The median optical transition energy, onset of strong absorption and reflectance at 589 nm of 10 crystals of four elements were computed at the r2SCAN (shifted to the evGW@r2SCAN gap) level with VASP 6.6.1. The table below gives the results. No calculation was needed for the mean atomic mass, which followed from the formula.

```
crystal	structure	median optical transition energy (eV)	mean atomic mass (u)	onset of absorption above 10 per μm (eV)	reflectance at 589 nm (%)
MgBe3Ge4P8	C2	5.37	37	3.06	29
Mg3BeGe4P8	C2	5.43	39	3.00	27
ZrSnPb2O6	P4/mmm	6.77	72	4.15	18
HfSnPb2O6	P4/mmm	7.04	81	4.20	17
TaAlPb2O6	P4/mmm	8.16	72	5.09	16
Mg3ZnSe2S2	Cmm2	8.59	45	5.41	12
Mg3ZnSe2S2	Pm	8.61	45	5.47	12
Ba2HfTiO6	Fm-3m	10.34	60	5.22	13
Ba2HfTiO6	P4/mmm	10.35	60	5.17	13
Li8GeSnO8	Amm2	13.61	21	7.12	5
```

- In general, the reflectance at 589 nm was lower where the onset of strong absorption was higher.
- MgBe3Ge4P8 (onset of strong absorption 3.06 eV, reflectance at 589 nm 29 %) and Mg3BeGe4P8 (onset of strong absorption 3.00 eV, reflectance at 589 nm 27 %) did not fit: the crystal with the higher onset of strong absorption had the higher reflectance at 589 nm.
- Averaged over the 6 crystals that contain oxygen, the reflectance at 589 nm was 14 %, against 20 % for the rest.